I calculated the formation energy, band gap and lattice parameter c of 7 crystals of space group R3 that contain selenium with r2SCAN+rVV10 in VASP 6.6.1, and the results are in the table below. I added the mean atomic mass for comparison. It comes from the formula, not from the calculations.

| crystal | formation energy (eV/atom) | band gap (eV) | mean atomic mass (u) | c (Å) |
|---|---|---|---|---|
| Co2P2Se3S3 | -0.30 | 0.0 | 51.3 | 18.44 |
| Ni2Bi2Se3S3 | -0.28 | 0.0 | 86.8 | 19.03 |
| Ni2As2Se3S3 | -0.16 | 0.0 | 60.0 | 18.41 |
| Ni2Sb2Se3S3 | -0.23 | 0.0 | 69.4 | 19.43 |
| Ni2P2Se3S3 | -0.38 | 1.3 | 51.2 | 19.35 |
| Mn2P2Se3S3 | -0.62 | 1.7 | 50.5 | 19.69 |
| Mg2AsPSe6 | -0.67 | 1.9 | 62.8 | 20.31 |

The smallest lattice parameter c belongs to Ni2As2Se3S3, at 18.41 Å. The largest belongs to Mg2AsPSe6, at 20.31 Å. Crystals with a larger band gap mostly have a larger lattice parameter c as well. Ni2P2Se3S3 and Ni2Sb2Se3S3 go against this. The band gap of Ni2P2Se3S3 is larger (1.3 eV against 0.0 eV), but its lattice parameter c is smaller than that of Ni2Sb2Se3S3 (19.35 Å against 19.43 Å). No uniform trend of the lattice parameter c accompanies the steps down the group in Ni2P2Se3S3 19.35 Å, Ni2As2Se3S3 18.41 Å, Ni2Sb2Se3S3 19.43 Å, Ni2Bi2Se3S3 19.03 Å.